The ionisation energy and mean nearest-neighbour distance shown here for 12 films that contain oxygen come from PBE calculations run in Quantum ESPRESSO.

| crystal | crystal structure | film | ionisation energy (eV) | mean nearest-neighbour distance (Å) |
|---|---|---|---|---|
| ZrTiO4(100) | Pmn2_1 | 5.9 Å | 7.5 | 1.8497 |
| NbAlO4(100) | C2/m | 5.8 Å | 7.5 | 1.8562 |
| YNbO4(001) | P2/c | 10.6 Å | 7.2 | 1.9522 |
| AlGaO3(11-20) | R3c | 7.4 Å | 7.0 | 1.8582 |
| Al2O3(100) | C2/m | 5.8 Å | 7.0 | 1.8020 |
| LiTaO3(11-20) | R3c | 10.4 Å | 6.6 | 1.9057 |
| ZrHfO4(100) | Pmmn | 3.6 Å | 6.2 | 1.9943 |
| HfO2(001) | I4_1/amd | 13.2 Å | 5.9 | 2.0679 |
| BaSrHf2O6(100) | I-42m | 11.7 Å | 5.7 | 2.1516 |
| YScO3(11-20) | P3m1 | 7.1 Å | 4.5 | 2.0705 |
| Mg2ZnO3(001) | Immm | 13.6 Å | 4.4 | 2.0775 |
| Zr2HfO6(010) | – | 8 Å, Hf at the surface | 3.8 | 2.0181 |

Ionisation energy and mean nearest-neighbour distance tend to move in opposite directions here: a larger mean nearest-neighbour distance mostly comes with a lower ionisation energy. Against the tendency, BaSrHf2O6(100) has a larger mean nearest-neighbour distance than Zr2HfO6(010) (2.1516 Å against 2.0181 Å) and still an ionisation energy that is higher, 5.7 eV against 3.8 eV. The comparison of NbAlO4(100) with Al2O3(100) gives one more exception. Here NbAlO4(100) shows the larger mean nearest-neighbour distance, 1.8562 Å against 1.8020 Å, whereas its ionisation energy of 7.5 eV is higher than the value of 7.0 eV for Al2O3(100). The largest mean nearest-neighbour distance in the table belongs to BaSrHf2O6(100) (2.1516 Å), the smallest to Al2O3(100) (1.8020 Å).